### Table of formation energies, crystals that contain carbon

Set: 8 crystals that contain carbon. Quantities: formation energies. Source: PBEsol calculations in VASP 6.6.1. Mean atomic mass comes from the formula, not from the calculations.

```
crystal     structure  mean atomic mass (u)  formation energy (eV/atom)
Ge4Sn2Pb3C       Imm2                 116.2                      0.4889
Ti4AlSiC2          Pm                  33.8                     −0.6521
FeNi2C             Cc                  46.3                      0.0461
CdCS3            R-3c                  44.1                      0.0124
Si6SnC7           R3m                  26.5                     −0.0406
ZrSi5Ge2C4       P3m1                  35.4                      0.1571
SiC7             P3m1                  14.0                      0.3484
Ti2MoCN2         P3m1                  38.6                     −1.2145
```

Plotted against the mean atomic mass, the formation energy shows no clear pattern. The formation energy spans from −1.2145 eV/atom for Ti2MoCN2 to 0.4889 eV/atom for Ge4Sn2Pb3C.